For 9 crystals of space group Pbca we calculated the formation energy, lattice parameter a and density with PBEsol, using VASP, and the results are collected in the table below. Unlike the other columns, the mean atomic mass comes straight from the chemical formula and was not calculated.

```
crystal  formation energy (eV/atom)   a (Å)  density (g/cm³)  mean atomic mass (u)
TiO2                        -3.1575  5.1267            4.145                 26.62
GeO2                        -1.7310  5.0098            5.908                 34.88
SnO2                        -1.7184  5.5030            6.533                 50.24
NiP                         -0.5282  4.7951            6.075                 44.83
CdAs                        -0.0395  5.9606            6.656                 93.67
CdSb                        -0.0054  6.4427            6.841                117.09
ZnSb                         0.0088  6.1511            6.528                 93.57
ZnSn                         0.1247  4.7428            6.748                 92.04
ZnBi                         0.1386  6.3786            8.670                137.18
```

There is a general tendency for the mean atomic mass to be higher where the density is higher. A counterexample is SnO2, whose density (6.533 g/cm³) is higher than that of ZnSb (6.528 g/cm³) but whose mean atomic mass (50.24 u) is lower than the value for ZnSb (93.57 u). Mean atomic mass in u divided by volume per atom in Å³, multiplied by 1.6605, gives the density in g/cm³. At one end of the range sits ZnBi, whose density is 8.670 g/cm³, and at the other end sits TiO2, with 4.145 g/cm³. Taken as a group, the 3 crystals that contain oxygen average 5.529 g/cm³ in density, against 6.920 g/cm³ for all other entries.